## A computational survey of maximum zone-centre phonon frequency without LO shift, Fermi velocity and minimum optical phonon frequency in crystals of space group R-3m

We report the maximum zone-centre phonon frequency without LO shift, Fermi velocity and minimum optical phonon frequency of 15 crystals of space group R-3m, calculated at the PBEsol level with the unnamed plane-wave code.

\begin{tabular}{lrrr}
\hline
crystal & max. phonon at Γ, no LO shift (cm⁻¹) & mean Fermi velocity (×10⁵ m/s) & min. optical phonon at Γ (cm⁻¹) \\
\hline
InBP2 & 402.5 & 9.60 & -25.7 \\
YZrN2 & 545.7 & 8.38 & 161.8 \\
InCuTe2 & 133.6 & 6.65 & 55.4 \\
AgInTe2 & 129.0 & 6.47 & 56.0 \\
RuMo & 161.2 & 5.70 & 113.8 \\
SiSn & 380.4 & 4.51 & 50.5 \\
CaSi2 & 418.6 & 4.10 & 170.1 \\
Zr2C & 575.0 & 3.95 & 188.4 \\
ZrNbSi2 & 384.0 & 3.84 & 167.7 \\
Ti2C & 655.5 & 2.96 & 273.0 \\
V2SiC & 742.5 & 2.88 & 154.7 \\
MgFeO2 & 541.1 & 2.46 & 200.1 \\
NaNiO2 & 519.8 & 1.37 & 186.4 \\
Ce2AsN & 281.3 & 1.00 & 106.1 \\
ErTlSe2 & 149.9 & 0.91 & 46.0 \\
\hline
\end{tabular}

V2SiC shows the highest maximum zone-centre phonon frequency without LO shift of the set (742.5 cm⁻¹). At the other end lies AgInTe2, with 129.0 cm⁻¹. On the whole, the data show a positive tendency, with a higher minimum optical phonon frequency mostly found alongside a higher maximum zone-centre phonon frequency without LO shift. One exception is InBP2 relative to AgInTe2. The maximum zone-centre phonon frequency without LO shift is 402.5 cm⁻¹ for InBP2 and 129.0 cm⁻¹ for AgInTe2, but the minimum optical phonon frequency of InBP2, -25.7 cm⁻¹, is lower than the 56.0 cm⁻¹ of AgInTe2. Among the 3 crystals that contain carbon, the mean maximum zone-centre phonon frequency without LO shift is 657.7 cm⁻¹. The remaining crystals have a mean of 337.3 cm⁻¹.

The phonon frequencies are tabulated with imaginary values shown as negative numbers. Any such value indicates instability of the structure in its present form.